PBE calculations in CP2K 2026.2 gave the density of states near the Fermi level, Fermi velocity and mean nearest-neighbour distance listed here for 15 crystals that contain niobium. Mean atomic masses were taken from the formulas and were not a result of the calculations.

```
crystal   structure  DOS within 0.2 eV of the Fermi level (states/eV per atom)  mean Fermi velocity (×10⁵ m/s)  mean nearest-neighbour distance (Å)  mean atomic mass (u)
NbRu3    Cu3Au type                                                        1.2                             4.7                                 2.76                  99.0
ZrNb3          P2/m                                                        1.5                             3.4                                 2.85                  92.5
NbOF2        P4/mmm                                                        0.5                             4.1                                 2.00                  36.7
NbVSiC       P4/mmm                                                        0.7                             4.4                                 2.31                  46.0
NbAlMo2      P4/mmm                                                        0.8                             3.6                                 2.72                  77.9
ScNbH2         Pmmm                                                        0.5                             3.2                                 1.96                  35.0
TaNbB2         Amm2                                                        0.2                             5.8                                 2.15                  73.9
NbAl           C2/m                                                        0.7                             3.5                                 2.82                  59.9
NbSF2        P4/mmm                                                        0.5                             4.8                                 2.14                  40.7
NbPd3        I4/mmm                                                        0.5                             4.4                                 2.79                 103.0
Nb3W           R-3m                                                        1.1                             5.5                                 2.83                 115.6
TaNbSiC        Pmm2                                                        0.6                             2.9                                 2.37                  78.5
NbMoSiC        Pmm2                                                        0.5                             4.0                                 2.32                  57.2
NbW            R-3m                                                        1.2                             4.9                                 2.81                 138.4
NbIr         P4/mmm                                                        0.8                             6.2                                 2.82                 142.6
```

A tendency showed between mean atomic mass and mean nearest-neighbour distance: the two mostly rose together. The comparison of NbW with ZrNb3 ran the other way. With 138.4 u against 92.5 u, NbW had the higher mean atomic mass, yet its mean nearest-neighbour distance of 2.81 Å was smaller than the 2.85 Å of ZrNb3.